### Table of surface energy and mean nearest-neighbour distance for films with (111) faces that contain gold

Surface energy and mean nearest-neighbour distance, calculated with PET-OMAD-S in UPET 0.3.1, for 9 films with (111) faces that contain gold. Values are below.

| crystal | crystal structure | film | surface energy (J/m²) | mean nearest-neighbour distance (Å) |
|---|---|---|---|---|
| Au(111) | fcc | 7.0 Å | 0.977 | 2.88 |
| AgAu3(111) | Cu3Au type | 9.4 Å | 0.976 | 2.87 |
| Ti3Au(111) | Cu3Au type | 13.9 Å | 1.883 | 2.82 |
| Au3Pd(111) | Cu3Au type | 7.1 Å | 1.160 | 2.82 |
| LiAu3(111) | Cu3Au type | 9.2 Å | 0.922 | 2.79 |
| NiAu3(111) | Cu3Au type | 6.8 Å | 1.183 | 2.72 |
| Ga2Au(111) | antifluorite | 7.0 Å | 0.648 | 2.61 |
| Cu3Au(111) | Cu3Au type | 6.4 Å | 1.390 | 2.57 |
| Al2Au(111) | antifluorite | 3.5 Å | 0.948 | 2.51 |

No clear link between surface energy and mean nearest-neighbour distance in this table. The mean nearest-neighbour distance of Au(111) is the largest here, 2.88 Å. That of Al2Au(111) is the smallest, 2.51 Å.